## Density and volume per atom of crystals of space group P4/mmm

The table lists the density and volume per atom of 10 crystals of space group P4/mmm, calculated with PBEsol+U in the unnamed plane-wave code. The mean atomic mass is not a result of the calculations but follows directly from the chemical formula.

<table>
<tr><th>crystal</th><th>mean atomic mass (u)</th><th>density (g/cm³)</th><th>volume per atom (Å³)</th></tr>
<tr><td>Ba2TiSnO6</td><td>53.72</td><td>6.71</td><td>13.30</td></tr>
<tr><td>PrYH6</td><td>29.48</td><td>5.36</td><td>9.13</td></tr>
<tr><td>Sr2TiSnO6</td><td>43.78</td><td>5.76</td><td>12.62</td></tr>
<tr><td>La2ScFeO6</td><td>47.46</td><td>6.58</td><td>11.97</td></tr>
<tr><td>Ba2ZrTiO6</td><td>50.97</td><td>6.21</td><td>13.63</td></tr>
<tr><td>TiSnPb2O6</td><td>67.70</td><td>8.77</td><td>12.82</td></tr>
<tr><td>Ca2TiSnO6</td><td>34.27</td><td>4.66</td><td>12.22</td></tr>
<tr><td>KLaSn2O6</td><td>51.14</td><td>6.35</td><td>13.36</td></tr>
<tr><td>HfTiO4</td><td>48.39</td><td>8.05</td><td>9.98</td></tr>
<tr><td>Ba2TiPbO6</td><td>62.57</td><td>7.37</td><td>14.11</td></tr>
</table>

The volume per atom ranges from 9.13 Å³ for PrYH6 to 14.11 Å³ for Ba2TiPbO6. The data show a tendency for the mean atomic mass to be higher in crystals whose volume per atom is larger. Ba2ZrTiO6 and TiSnPb2O6 run counter to this trend. The volume per atom is 13.63 Å³ for Ba2ZrTiO6 and 12.82 Å³ for TiSnPb2O6, whereas the mean atomic mass is 50.97 u and 67.70 u, so that the mean atomic mass of Ba2ZrTiO6 is lower despite its larger volume per atom. Likewise, Sr2TiSnO6 has a larger volume per atom than HfTiO4 (12.62 Å³ and 9.98 Å³, respectively), while the mean atomic mass of Sr2TiSnO6 (43.78 u) is lower than that of HfTiO4 (48.39 u). Averaged over the 3 crystals that contain barium, the volume per atom is 13.68 Å³. For the remaining crystals, the mean is 11.73 Å³.